### Density, maximum zone-centre phonon frequency without LO shift and Young's modulus of crystals of space group Pm

The table gives calculated values of the density, maximum zone-centre phonon frequency without LO shift and Young's modulus for 19 crystals of space group Pm. The calculations were done in MACE with MACE-MPA-0. It should be said that the mean atomic mass is taken from the formula and not from the calculations.

```
crystal        density (g/cm³)  max. phonon at Γ, no LO shift (cm⁻¹)  Young's modulus (GPa)  mean atomic mass (u)
Pt8Si7Ge                  12.3                                   369                    170                   114
MnCo4W3P4                 11.4                                   410                    276                    81
PdPt3Si4                  11.1                                   362                    176                   100
Ni3Pd2PtSi3                9.4                                   403                    126                    74
NiAg11Sn3Sb                9.4                                   140                     48                   108
CoNiPd2Si2Sn2              8.1                                   321                     79                    78
ZrHfSi2                    7.8                                   354                    253                    81
FeNi3B4                    7.2                                   700                    294                    34
AlCd2Cu                    7.0                                   264                     46                    79
Ni3RuSi3Ge                 7.0                                   382                    201                    54
TiNi3Si3Ge                 5.9                                   350                    131                    48
Zr4Ti3TaSi8                5.8                                   390                    244                    57
Al3Ni2Cu                   5.6                                   414                    139                    44
ZrTi3Si2Ge2                5.6                                   391                    214                    55
AlGa7Sb2N6                 5.6                                   573                     92                    53
CaZn3O4                    4.6                                   516                     77                    38
Nb3V3S8                    4.5                                   373                    117                    49
BaSrAl2As2                 4.3                                   264                     52                    71
MgSc2Al2CdO8               4.2                                   672                    147                    29
```

The mean atomic mass and the maximum zone-centre phonon frequency without LO shift tend to move in opposite directions, so a higher mean atomic mass usually comes with a lower maximum zone-centre phonon frequency without LO shift. MnCo4W3P4 and TiNi3Si3Ge go against this tendency. MnCo4W3P4 has the higher mean atomic mass of the two (81 u against 48 u), but its maximum zone-centre phonon frequency without LO shift (410 cm⁻¹) is higher than that of TiNi3Si3Ge (350 cm⁻¹). The highest maximum zone-centre phonon frequency without LO shift is found for FeNi3B4 and the lowest for NiAg11Sn3Sb, with values of 700 cm⁻¹ and 140 cm⁻¹.